We calculated the c-axis product of resistivity and mean free path and elastic constant C44 for 16 crystals of space group P-3m1, using PBEsol in VASP, and collected the results in the table that follows.

```
crystal   c-axis product of resistivity and mean free path (×10⁻¹⁶ Ω m²)  C44 (GPa)
TaNbC2                                                              8.09        140
Al2Cu                                                              13.55         81
ZrHf2C3                                                            28.33        196
InCu2Ag                                                             9.69         43
NiRu2                                                               5.76        121
HfNb2C3                                                            13.05        243
Ag2AuSn                                                            10.29         29
Ti3MoSi2                                                           10.53         50
InAuPd2                                                            14.23         57
CuAgGe2                                                            12.64         34
In2CuAg                                                             8.81         34
Y3Mg2Al                                                            16.87         27
VWC2                                                                7.63        266
ZrSi2N3                                                           229.67        174
AgAuSn2                                                            14.28         30
HfTaN2                                                             18.99        204
```

Knowing the c-axis product of resistivity and mean free path of a crystal here doesn't tell you much about its elastic constant C44, since the two aren't related in any obvious way. Of all the crystals here, the c-axis product of resistivity and mean free path is largest for ZrSi2N3 (229.67 ×10⁻¹⁶ Ω m²) and smallest for NiRu2 (5.76 ×10⁻¹⁶ Ω m²).